## Point defects in crystals that contain oxygen: computed gap between filled and empty levels and maximum atomic spin moment

The table summarizes the gap between filled and empty levels and maximum atomic spin moment computed for 9 point defects in crystals that contain oxygen, using the GAM method as implemented in VASP. Structural relaxation was performed separately, using HSE06, before the properties were computed.

```
crystal  crystal structure                                    defect  gap between filled and empty levels (eV)  max. spin moment of an atom (μB)
ZrSiO4              I4_1/a                Sb-doped, cell of 48 atoms                                      0.18                             0.265
Y2O3                  Ia-3  far pair of Au dopants, cell of 40 atoms                                      0.37                             0.778
Al2O3                 C2/m                 P-doped, cell of 60 atoms                                      0.47                             0.310
SrAl4O7               C2/c                Pb-doped, cell of 48 atoms                                      0.50                             0.242
Ca2PtO4               Pbam                 N-doped, cell of 28 atoms                                      0.59                             0.481
ZnGa2O4             spinel                Se-doped, cell of 28 atoms                                      0.64                             0.429
TiBi2O5             Cmc2_1                 P-doped, cell of 32 atoms                                      0.66                             0.374
BaTiO3                 R3m                Ge-doped, cell of 35 atoms                                      0.78                             0.681
NbAlO4                C2/m                 P-doped, cell of 48 atoms                                      0.97                             0.358
```

The gaps between filled and empty levels are not ordered in any evident manner by the maximum atomic spin moments. With 0.97 eV, the gap between filled and empty levels of P-doped NbAlO4 is the largest in the set. The smallest gap between filled and empty levels, 0.18 eV, is calculated for Sb-doped ZrSiO4.